Films with (110) faces: surface energy and mean nearest-neighbour distance

We calculated the surface energy and mean nearest-neighbour distance of 11 films with (110) faces with MACE-MPA-0, using MACE 0.3.16. The results are listed below.

```
crystal         crystal structure    film  surface energy (J/m²)  mean nearest-neighbour distance (Å)
CdPdO2(110)                  Pmna   3.5 Å                   0.87                                 2.02
YAg(110)                CsCl type   7.6 Å                   0.93                                 3.10
CdO(110)              zinc blende  10.9 Å                   0.71                                 2.18
TlCuSe2(110)                I-42d   8.3 Å                   0.29                                 2.46
CuPtO2(110)                  Pmna   6.6 Å                   1.05                                 1.92
TbSe(110)               rock salt   4.1 Å                   0.71                                 2.79
Sr2HfSiO6(110)              Fm-3m  10.9 Å                   2.22                                 1.98
TaAlO4(110)                I4_1md   4.6 Å                   1.02                                 1.85
CuInS2(110)                 I-42d   3.9 Å                   0.34                                 2.31
WMoGe4(110)                  Cmme   8.1 Å                   1.58                                 2.60
Al2CoRh(110)               P4/mmm   6.2 Å                   1.95                                 2.48
```

Sorting the rows by mean nearest-neighbour distance leaves the surface energy without any recognisable pattern. The surface energy ranges from 0.29 J/m² for TlCuSe2(110) to 2.22 J/m² for Sr2HfSiO6(110).